# Densities of crystals of space group Fm-3m

Here we turn to 8 crystals of space group Fm-3m. Their densities, as calculated with PBEsol+D3(BJ) in VASP 6.6.1, are listed in the table that follows. We should add that the mean atomic mass does not come from the calculations, since it is fixed by the chemical formula alone.

```
crystal     density (g/cm³)  mean atomic mass (u)
Li3Sn                   3.7                 34.88
K3Ge                    2.3                 47.48
Cs2AgBiBr6              5.3                106.21
Rb3Tl                   3.9                115.20
InSb3                   8.1                120.03
SnTe3                   8.1                125.38
Cs3Bi                   5.7                151.93
Ta3Os                  19.0                183.27
```

- We can see a general tendency here: where the density is higher, the mean atomic mass is mostly higher as well.
- InSb3 is one case that doesn't fit. Its density of 8.1 g/cm³ is higher than the 5.7 g/cm³ of Cs3Bi. Its mean atomic mass of 120.03 u is lower than the 151.93 u of Cs3Bi.
- Here Cs3Bi is less dense than InSb3 in spite of its heavier atoms. The explanation is the volume per atom, 44.30 Å³ for Cs3Bi against 24.58 Å³ for InSb3, since density is the mean atomic mass divided by this volume.